# Crystals that contain phosphorus: density, volume per atom and formation energy

The following table gives the density, volume per atom and formation energy of 11 crystals that contain phosphorus. The values are results of PET-OMAD-S calculations carried out in UPET. Only the mean atomic mass is not a computed value. It is given by the formula of each crystal.

```
crystal       structure  mean atomic mass (u)  density (g/cm³)  volume per atom (Å³)  formation energy (eV/atom)
In3Sb2P           I-4m2                 103.2              5.5                31.273                     −0.0824
In3SbP2          C222_1                  88.0              5.2                28.121                     −0.1330
In6SbAs2P3        P-4m2                  87.8              5.3                27.735                     −0.1609
GaIn4P5            Imm2                  68.4              4.7                24.275                     −0.2330
MgGeAsP             R3m                  50.7              3.6                23.570                     −0.0838
Al2AsP           P2_1/m                  40.0              3.0                22.364                     −0.2283
Al4GaInAs2P4         C2                  47.2              3.6                21.942                     −0.4350
Ga3InP4             R3m                  56.0              4.3                21.404                     −0.3283
Ga2AsP             Ima2                  61.3              4.8                21.369                     −0.3502
ZnSiP2             P3m1                  38.9              3.4                18.887                     −0.1931
Mg2Be4P3N            Cm                  19.2              2.5                12.629                     −0.5060
```

On the whole, the volume per atom is larger where the formation energy is higher. ZnSiP2 and Al4GaInAs2P4 do not fit the pattern. With −0.1931 eV/atom, ZnSiP2 has a higher formation energy than Al4GaInAs2P4 with −0.4350 eV/atom, yet the volume per atom of ZnSiP2 (18.887 Å³) is smaller than that of Al4GaInAs2P4 (21.942 Å³). MgGeAsP and In6SbAs2P3 likewise depart from the tendency. With −0.0838 eV/atom against −0.1609 eV/atom, MgGeAsP has the higher formation energy, but its volume per atom (23.570 Å³) is smaller than that of In6SbAs2P3 (27.735 Å³). No crystal in the table exceeds In3Sb2P in formation energy (−0.0824 eV/atom), and none falls below Mg2Be4P3N (−0.5060 eV/atom).